Young's modulus and heat capacity at 300 K for crystals of two elements

This table holds 15 crystals of two elements. Its columns give the Young's modulus and heat capacity at 300 K. All values came from PET-OMAD-S calculations in UPET 0.3.1.

```
crystal               Young's modulus (GPa)  isobaric heat capacity at 300 K (J/(K·mol of atoms))
SrSn (Cmcm)                              50                                                 25.08
CsI (CsCl type)                          20                                                 26.52
Si3Ge (P3m1)                            120                                                 20.91
Ag3Pt (Cu3Au type)                      118                                                 25.14
YHg (CsCl type)                          71                                                 25.24
CrW (CsCl type)                         293                                                 23.08
RbBi2 (cubic Laves)                      33                                                 25.96
In2Pd (antifluorite)                     56                                                 25.28
Nb7Au (Im-3m)                           139                                                 24.23
NbSb2 (C2/m)                            161                                                 24.00
CuRu (P4/mmm)                           123                                                 23.96
Ge5Sn3 (P-43m)                           65                                                 23.71
TiSi2 (Cmcm)                            238                                                 21.49
ScN (P6_3/mmc)                          200                                                 18.71
V3Sn (Pm-3n)                            116                                                 23.54
```

We saw a tendency in the table. Where the Young's modulus was higher, the heat capacity at 300 K was mostly lower. The tendency failed for Nb7Au and V3Sn. Nb7Au had a higher Young's modulus (139 GPa against 116 GPa). But its heat capacity at 300 K of 24.23 J/(K·mol of atoms) was higher than the 23.54 J/(K·mol of atoms) of V3Sn.

Likewise, Ag3Pt did not follow the pattern when set against Ge5Sn3. Its Young's modulus was higher: 118 GPa compared with 65 GPa. Its heat capacity at 300 K was nevertheless higher: 25.14 J/(K·mol of atoms) compared with 23.71 J/(K·mol of atoms). The highest Young's modulus belonged to CrW. It came to 293 GPa. The lowest belonged to CsI, at 20 GPa.